# Calculated surface energy, work function and mean nearest-neighbour distance for films with (11-20) faces

For 7 films with (11-20) faces we calculated the surface energy, work function and mean nearest-neighbour distance with PBE in Quantum ESPRESSO, and the results are gathered in the table below.

```
crystal         crystal structure   film  surface energy (J/m²)  work function (eV)  mean nearest-neighbour distance (Å)
ZrTiN2(11-20)                R-3m  7.8 Å                  2.558                 2.8                                 2.07
ZrHf3N4(11-20)               R-3m  8.0 Å                  2.657                 3.6                                 2.17
LaCuAg(11-20)               P-6m2  4.6 Å                  0.955                 3.7                                 2.83
TaMoCN(11-20)                P3m1  7.3 Å                  2.613                 3.9                                 2.09
PdPtSbI(11-20)               P3m1  4.2 Å                  0.267                 4.4                                 2.67
AuPd(11-20)                  R-3m  7.2 Å                  1.284                 4.9                                 2.78
PtRh(11-20)                  R-3m  5.5 Å                  2.155                 5.1                                 2.63
```

The surface energy ranges from 0.267 J/m² for PdPtSbI(11-20) up to 2.657 J/m² for ZrHf3N4(11-20). Crystals with a higher surface energy mostly have a smaller mean nearest-neighbour distance, although the trend is not strict. ZrHf3N4(11-20) and ZrTiN2(11-20) break the pattern: ZrHf3N4(11-20) has the higher surface energy of the two (2.657 J/m² versus 2.558 J/m²), and still its mean nearest-neighbour distance (2.17 Å) is larger than that of ZrTiN2(11-20) (2.07 Å).